## The effective electron mass, minimum direct gap and effective hole mass of crystals that contain tellurium

Calculations with LDA in CP2K supplied the effective electron mass, minimum direct gap and effective hole mass for the 6 crystals that contain tellurium listed here. Before these calculations, the structures were relaxed with a different method, rev-vdW-DF2.

| crystal | electron mass (mₑ) | minimum direct gap (eV) | hole mass (mₑ) |
|---|---|---|---|
| ScGe2SbTe5 (P3m1) | 0.374 | 0.4 | 0.11 |
| Ge8Te4Se3S (Pm) | 0.222 | 0.4 | 0.27 |
| GeSb2Te2S2 (R3m) | 0.167 | 0.6 | 0.38 |
| Ge8TeSe4S3 (Pm) | 0.230 | 0.7 | 0.46 |
| Sc2Ge2Te5 (P-3m1) | 0.451 | 0.8 | 0.64 |
| MoTeSe (P6_3mc) | 0.535 | 1.3 | 1.02 |

Crystals with a larger effective hole mass tend, on the whole, to have a larger minimum direct gap as well.